For 11 films that contain phosphorus, the band gap and electron affinity were calculated at the vdW-DF-cx level using SIESTA. The results are collected in the following table. Before the calculations, each structure was relaxed using PBEsol.

```
crystal         crystal structure    film  band gap (eV)  electron affinity (eV)
BPC2(110)                  P222_1   5.7 Å            0.2                     4.6
BaLi4P2(110)             I4_1/amd   8.2 Å            0.2                     2.6
AlGa4P5(11-20)                R3m   5.8 Å            0.4                     5.0
Ga2PN(11-20)                  R3m   5.3 Å            0.7                     4.4
Al3As2P(11-20)               P3m1   9.9 Å            0.8                     4.5
Mg3P2(11-20)                P-3m1  10.3 Å            0.9                     3.3
Ga3AsP2(100)               Cmc2_1   5.8 Å            1.0                     4.4
B2PN(11-20)                   R3m   5.8 Å            1.1                     4.3
In5SbP4(11-20)                R3m   8.5 Å            1.2                     3.8
Mg2Be4P3N(010)                 Cm   7.0 Å            1.4                     3.3
TaPO5(100)                 P4/nmm   9.7 Å            2.5                     5.0
```

No clear trend connects the band gap with the electron affinity for these crystals. The mean electron affinity is 4.6 eV over the 3 crystals that contain gallium and 3.9 eV over the rest.